Lattice parameter a and density of crystals of space group Imm2 that contain nitrogen, calculated values

The table lists the lattice parameter a and density of 7 crystals of space group Imm2 that contain nitrogen, calculated with PBEsol in CP2K 2026.2.

| crystal | a (Å) | density (g/cm³) |
|---|---|---|
| NaNO2 | 3.59 | 2.121 |
| Al2InN3 | 3.23 | 4.819 |
| In2B3PN4 | 3.01 | 5.515 |
| TaVN2 | 2.85 | 11.254 |
| TaNbN2 | 2.93 | 11.693 |
| TaMoN2 | 2.91 | 12.266 |
| TaWN2 | 2.89 | 15.824 |

In general, the lattice parameter a is smaller where the density is higher, although the trend is not strict. TaMoN2 and TaVN2 run against this tendency. The density of TaMoN2 is higher (12.266 g/cm³ against 11.254 g/cm³), yet its lattice parameter a is larger (2.91 Å against 2.85 Å).